Crystals that contain indium compared by volume per atom and density

Below are 15 crystals that contain indium. Their volume per atom and density were calculated using PBE+D3 as implemented in VASP 6.6.1. The mean atomic mass follows from the formula alone and needs no calculation.

```
crystal	volume per atom (Å³)	mean atomic mass (u)	density (g/cm³)
AlInAs2 (P-4m2)	25.784	73	4.70
AlIn2SbP2 (Imm2)	26.899	73	4.53
GaInGe (P6_3/mmc)	23.145	86	6.15
In4Te2SeS (P3m1)	32.380	103	5.29
GaIn3Te4 (P3m1)	34.938	116	5.49
Al3Ga2InP6 (P31m)	21.297	43	3.39
AlInGe (P6_3/mmc)	22.826	71	5.20
In3Te4 (Fd-3m)	34.539	122	5.87
In2PN (P-6m2)	21.409	69	5.33
AlIn3N4 (Pm-3m)	11.853	53	7.49
GaIn3As4 (P-43m)	27.449	89	5.40
InBP2 (R3m)	18.165	47	4.29
Sr3In (Fm-3m)	39.613	94	3.96
In2SeS (R3m)	28.265	85	5.00
In2AsN (P-4m2)	21.608	80	6.12
```

- The volume per atom ranges from 11.853 Å³ for AlIn3N4 to 39.613 Å³ for Sr3In.
- Crystals with a larger volume per atom tend to have a higher mean atomic mass as well.
- Compare AlIn2SbP2 and GaInGe: 26.899 Å³ against 23.145 Å³ for the volume per atom, but 73 u against 86 u for the mean atomic mass, so the mean atomic mass of AlIn2SbP2 is lower despite its larger volume per atom.
- Likewise, Al3Ga2InP6 has a larger volume per atom than AlIn3N4 (21.297 Å³ and 11.853 Å³ respectively), although the mean atomic mass of Al3Ga2InP6, 43 u, is lower than that of AlIn3N4, 53 u.
- The 3 crystals that contain tellurium have a mean volume per atom of 33.952 Å³, against 24.026 Å³ for the rest.